The 9 point defects in crystals that contain molybdenum in the following table are characterised by their maximum gap near the Fermi level and maximum shift of a host atom, each value being the result of a calculation with PBE in VASP 6.6.1.

| crystal | crystal structure | defect | max. gap near the Fermi level (eV) | max. shift of a host atom (Å) |
|---|---|---|---|---|
| W3MoO12 | Pmm2 | O vacancy (site 1 of 5), cell of 31 atoms | 0.58 | 0.4 |
| WMo2Se4S2 | – | W-on-Se antisite (next to 1 Mo and 2 W), sheet, cell of 27 atoms | 0.67 | 0.1 |
| MoSBr | F-43m | S vacancy, cell of 23 atoms | 0.77 | 0.1 |
| SrHfMoO6 | F-43m | Li interstitial, cell of 37 atoms | 1.52 | 0.4 |
| Mo3Se2S4 | – | S-on-Se antisite, sheet, cell of 36 atoms | 1.58 | 0.0 |
| WMoO6 | P4mm | W vacancy, cell of 31 atoms | 1.73 | 0.3 |
| Li2ZrMoO6 | R3 | Mo-on-Zr antisite, cell of 40 atoms | 2.14 | 0.2 |
| TiMoBi2O8 | C2 | Bi vacancy (site 2 of 2), cell of 23 atoms | 2.25 | 0.7 |
| Li6MoGeO8 | P2 | Li vacancy (site 5 of 6), cell of 31 atoms | 2.52 | 0.3 |

Among these crystals the maximum shift of a host atom is largest for the Bi vacancy in TiMoBi2O8, at 0.7 Å, and smallest for the S-on-Se antisite in Mo3Se2S4, at 0.0 Å. If one sets the maximum shift of a host atom against the maximum gap near the Fermi level, no consistent pattern emerges for these crystals. Grouping the crystals shows a mean maximum shift of a host atom of 0.1 Å for the 3 that contain sulfur, set against 0.4 Å for all the others.